The table lists the minimum direct gaps of 10 crystals of space group R3 that contain oxygen, calculated with PBE in Quantum ESPRESSO. The crystal structures were relaxed beforehand with PBEsol, a different method from the one used for these values. The mean atomic mass is not a result of the calculations. It follows directly from the formula.

```
crystal     minimum direct gap (eV)  mean atomic mass (u)
YAl3O6                        5.122                  26.6
NaLiTaNbO6                    3.258                  40.0
ScAlFe2O6                     0.899                  28.0
ScGaIn2O6                     2.653                  44.0
NaLiNb2O6                     3.211                  31.2
ZnSnBi2O6                     3.319                  69.8
LaY3O6                        4.599                  50.2
AlBi3O6                       2.431                  75.0
La2GaInO6                     3.851                  55.8
LuAlGa2O6                     3.839                  43.7
```

In this table, no clear link between the mean atomic mass and the minimum direct gap can be seen.

Some of the crystals here exist only on paper, and calculations such as these do not reveal which of them can be made.